## Table of lattice parameter a and maximum atomic spin moment for crystals with the Heusler structure

We have now calculated the lattice parameter a and maximum atomic spin moment for 10 crystals with the Heusler structure, using PBEsol in the unnamed plane-wave code, and the results are collected in the table.

```
crystal	a (Å)	max. spin moment of an atom (μB)
EuAu2Sn	7.030	6.603
NdSmMg2	7.765	5.805
NdSmZn2	7.222	5.670
MnCo2Sb	5.930	3.355
FeCo2Pb	6.012	2.947
FeCo2Si	5.548	2.704
MnGaRu2	4.184	2.524
VCo2Sn	5.937	1.040
VMn2Si	5.600	0.484
AlFe2Sn	5.920	0.181
```

Of the crystals in the table, NdSmMg2 has the largest lattice parameter a, at 7.765 Å, and MnGaRu2 the smallest, at 4.184 Å. On the whole, the maximum atomic spin moment follows the lattice parameter a upward, although some crystals may not fit the trend. The trend does not hold for AlFe2Sn compared with MnGaRu2. With 5.920 Å against 4.184 Å, AlFe2Sn has the larger lattice parameter a, but its maximum atomic spin moment of 0.181 μB is smaller than that of MnGaRu2, which is 2.524 μB. MnCo2Sb and AlFe2Sn have almost the same lattice parameter a (5.930 Å and 5.920 Å), but their maximum atomic spin moment differs clearly, 3.355 μB against 0.181 μB.